### Calculated c-axis Drude plasma energy and entropy at 298 K of crystals that contain barium

In VASP, with PBEsol, the c-axis Drude plasma energy and entropy at 298 K were calculated for 7 crystals that contain barium, and the table reports the results.

| crystal | structure | c-axis Drude plasma energy (eV) | entropy at 298 K (J/(K·mol of atoms)) |
|---|---|---|---|
| BaIr2P2 | I4/mmm | 4.4 | 33.4 |
| BaSr2Hg3 | P-3m1 | 4.3 | 56.5 |
| BaRu2As2 | I4/mmm | 2.6 | 35.0 |
| BaFe2As2 | I4/mmm | 2.1 | 32.1 |
| BaHg | CsCl type | 5.1 | 59.6 |
| BaAl4 | I4/mmm | 2.5 | 31.0 |
| BaFe2P2 | I4/mmm | 2.4 | 25.9 |

The c-axis Drude plasma energy and the entropy at 298 K tend to rise together: crystals with a higher c-axis Drude plasma energy mostly show a higher entropy at 298 K. An exception is BaIr2P2 against BaSr2Hg3: BaIr2P2 has the higher c-axis Drude plasma energy of the two (4.4 eV against 4.3 eV), yet its entropy at 298 K of 33.4 J/(K·mol of atoms) is lower than that of BaSr2Hg3 (56.5 J/(K·mol of atoms)).